Transverse speed of sound, volume per atom and Young's modulus of crystals that contain sulfur: calculated values

Calculations with PBEsol in VASP gave the transverse speed of sound, volume per atom and Young's modulus shown below for 9 crystals that contain sulfur.

| crystal | transverse speed of sound (km/s) | volume per atom (Å³) | Young's modulus (GPa) |
|---|---|---|---|
| NbS (I4_1md) | 3.92 | 15.130 | 268.6 |
| Sc2SN (P4/mmm) | 5.12 | 14.200 | 252.3 |
| BPSO3 (P1) | 4.39 | 12.837 | 115.5 |
| Be4Te3S (P-43m) | 3.10 | 19.940 | 110.5 |
| Ca3ZnS4 (Pm-3m) | 3.59 | 21.009 | 99.5 |
| Ca4Se3S (Pm-3m) | 3.16 | 24.642 | 88.8 |
| CdPb3Se2S2 (I4/mmm) | 1.93 | 25.629 | 74.7 |
| BeHg3S4 (P-43m) | 1.82 | 22.056 | 61.9 |
| Mg4Ta2S9 (P-3c1) | 2.01 | 19.663 | 47.2 |

Sorting by transverse speed of sound shows a tendency: a higher transverse speed of sound is usually paired with a smaller volume per atom. One exception is Ca3ZnS4 against Mg4Ta2S9: Ca3ZnS4 has the higher transverse speed of sound (3.59 km/s against 2.01 km/s), yet its volume per atom is larger (21.009 Å³ against 19.663 Å³). Of all entries, CdPb3Se2S2 has the largest volume per atom (25.629 Å³). The smallest belongs to BPSO3 (12.837 Å³).